# Table of outward shift of the neighbours and maximum shift of a host atom for germanium vacancies

For 13 germanium vacancies, outward shift of the neighbours and maximum shift of a host atom were calculated with GFN1-xTB using tblite. The results are given below.

| crystal | crystal structure | defect | mean outward shift of neighbours (Å) | max. shift of a host atom (Å) |
|---|---|---|---|---|
| Si6Ge5C | P3m1 | Ge vacancy (site 4 of 5), cell of 35 atoms | -0.675 | 2.8 |
| Si3Ge4Sn | Pmm2 | Ge vacancy (next to 2 Si and 2 Sn), cell of 31 atoms | -0.639 | 0.8 |
| SiGe2 | I-4m2 | Ge vacancy (next to 4 Si), cell of 29 atoms | -0.620 | 0.6 |
| SiGe2Sn | R3m | Ge vacancy (next to 3 Si and 1 Sn), cell of 27 atoms | -0.519 | 2.1 |
| Si3Ge | P3m1 | Ge vacancy, −1.5% biaxial strain in the (0001) plane, cell of 35 atoms | -0.470 | 0.5 |
| Ge | P6_3/mmc | Ge vacancy (site 2 of 2), −3% biaxial strain in the (0001) plane, cell of 31 atoms | -0.233 | 0.3 |
| Ge4Sn | Imm2 | Ge vacancy (site 5 of 5), cell of 29 atoms | -0.196 | 0.3 |
| SiGe4 | C2/m | Ge vacancy (site 4 of 4), cell of 29 atoms | -0.123 | 0.2 |
| Si5Ge3 | Pm | Ge vacancy (site 5 of 6), cell of 31 atoms | -0.123 | 0.2 |
| SiGe3 | Cm | Ge vacancy (site 1 of 9), cell of 35 atoms | -0.084 | 0.2 |
| SiGe11 | Cm | Ge vacancy (site 11 of 11), cell of 23 atoms | -0.067 | 0.1 |
| Si5Ge7 | Cm | Ge vacancy (site 7 of 7), cell of 23 atoms | -0.037 | 0.1 |
| GeC | Imm2 | Ge vacancy (site 2 of 3), cell of 29 atoms | 0.239 | 0.3 |

In general, where the maximum shift of a host atom is larger, the outward shift of the neighbours is smaller. The tendency does not hold for the Ge vacancy in GeC compared with the Ge vacancy in SiGe4. Although the maximum shift of a host atom of the Ge vacancy in GeC is larger (0.3 Å against 0.2 Å), its outward shift of the neighbours, 0.239 Å, is larger than the -0.123 Å of the Ge vacancy in SiGe4.